The data cover 8 films with (0001) faces that contain oxygen. Their surface energy and mean nearest-neighbour distance were computed in SevenNet at the SevenNet-0+D3(BJ) level.

| crystal | crystal structure | film | surface energy (J/m²) | mean nearest-neighbour distance (Å) |
|---|---|---|---|---|
| SnO2(0001) | P3_221 | 10.4 Å | 0.880 | 1.956 |
| Gd2O3(0001) | P-3m1 | 5.8 Å | 1.113 | 2.314 |
| Ga2O3(0001) | R-3c | 4.5 Å | 1.264 | 1.833 |
| In2O3(0001) | R-3c | 14.5 Å | 1.278 | 2.111 |
| GaInO3(0001) | R-3 | 14.1 Å | 1.332 | 1.999 |
| GeO2(0001) | P3_221 | 5.7 Å | 1.757 | 1.710 |
| Al2O3(0001) | R-3c | 8.7 Å | 2.020 | 1.797 |
| SiO2(0001) | P3_221 | 9.1 Å | 2.424 | 1.597 |

- The mean nearest-neighbour distance mostly falls as the surface energy rises. Crystals with a higher surface energy usually show a smaller mean nearest-neighbour distance.
- In2O3(0001) and SnO2(0001) go against this tendency. In2O3(0001) has the higher surface energy of the two (1.278 J/m² against 0.880 J/m²). Yet its mean nearest-neighbour distance is larger (2.111 Å against 1.956 Å).
- GaInO3(0001) is a further exception. Its surface energy is higher than that of Ga2O3(0001), at 1.332 J/m² against 1.264 J/m². Its mean nearest-neighbour distance is nevertheless larger, at 1.999 Å against 1.833 Å.